The values in this table come from PBEsol calculations in VASP 6.6.1 and cover the outward shift of the neighbours and defect formation energy of 9 point defects in crystals that contain zirconium.

```
crystal	crystal structure	defect	mean outward shift of neighbours (Å)	defect formation energy (eV)
ZrHfO4	Cmmm	Zr vacancy, cell of 23 atoms	0.16	17.633
ZrNCl	–	Zr vacancy, sheet, cell of 23 atoms	0.12	12.482
ScZr2CN2	P3m1	Zr vacancy (next to 3 C and 3 N), cell of 23 atoms	0.10	7.374
ZrW2	cubic Laves	Zr vacancy, cell of 23 atoms	-0.01	6.097
ZrNbCN	P3m1	Zr vacancy, cell of 35 atoms	0.06	5.267
ZrTi3N4	Pm-3m	Zr vacancy, cell of 31 atoms	-0.03	4.018
ZrHf3N4	P4/mmm	N vacancy (next to 2 Hf and 4 Zr), cell of 31 atoms	0.03	3.345
ZrTiH4	C2/m	Ti vacancy, cell of 23 atoms	0.04	2.869
ZrHf	WC type	Zr-on-Hf antisite, +3% biaxial strain in the (0001) plane, cell of 36 atoms	0.01	-0.057
```

The highest defect formation energy belongs to the Zr vacancy in ZrHfO4 (17.633 eV), the lowest to the Zr-on-Hf antisite in ZrHf (-0.057 eV). Where the outward shift of the neighbours is larger, the defect formation energy is mostly higher too. Counter to this tendency, the defect formation energy of the Ti vacancy in ZrTiH4 (2.869 eV) is lower than that of the Zr vacancy in ZrW2 (6.097 eV), even though the outward shift of the neighbours of the Ti vacancy in ZrTiH4 is larger (0.04 Å vs -0.01 Å). All defects carry no charge. Their energies assume that atoms are exchanged with the pure elements.